The table lists the density and mean nearest-neighbour distance of 12 crystals that contain niobium, calculated with PET-OMat-S in UPET. Values of the mean atomic mass were obtained from the formula, not from the calculations.

| crystal | structure | mean atomic mass (u) | density (g/cm³) | mean nearest-neighbour distance (Å) |
|---|---|---|---|---|
| TaNb3 | Fm-3m | 115 | 10.43 | 2.87 |
| Nb3Ru | Cmcm | 95 | 9.17 | 2.74 |
| TiNb2Co8Mo | P-4m2 | 67 | 8.96 | 2.48 |
| Nb8CN7 | P-3m1 | 53 | 8.08 | 2.22 |
| Ta2Nb3P5 | C2/m | 80 | 8.01 | 2.50 |
| Nb4CN3 | P-6m2 | 53 | 7.78 | 2.22 |
| Nb4C3N | Pmm2 | 53 | 7.55 | 2.26 |
| ScNb3 | P2/m | 81 | 6.98 | 2.85 |
| Nb5Si3 | P6_3/mcm | 69 | 6.90 | 2.62 |
| Nb3CS2 | P-3m1 | 59 | 6.66 | 2.40 |
| NbVSiC | R3m | 46 | 5.88 | 2.22 |
| TaNbO5 | C2/m | 51 | 5.87 | 1.95 |

- TaNb3 has the largest mean nearest-neighbour distance of all entries, 2.87 Å, while TaNbO5 has the smallest mean nearest-neighbour distance, 1.95 Å.
- With some exceptions, the crystals with a larger mean nearest-neighbour distance are also those with a higher mean atomic mass.
- ScNb3 and Nb3Ru do not follow this trend. ScNb3 has the larger mean nearest-neighbour distance (2.85 Å against 2.74 Å), but its mean atomic mass is lower (81 u against 95 u).
- The mean nearest-neighbour distance is almost equal for TaNb3 and ScNb3, at 2.87 Å and 2.85 Å. The mean atomic mass, in contrast, is 115 u for TaNb3 and 81 u for ScNb3.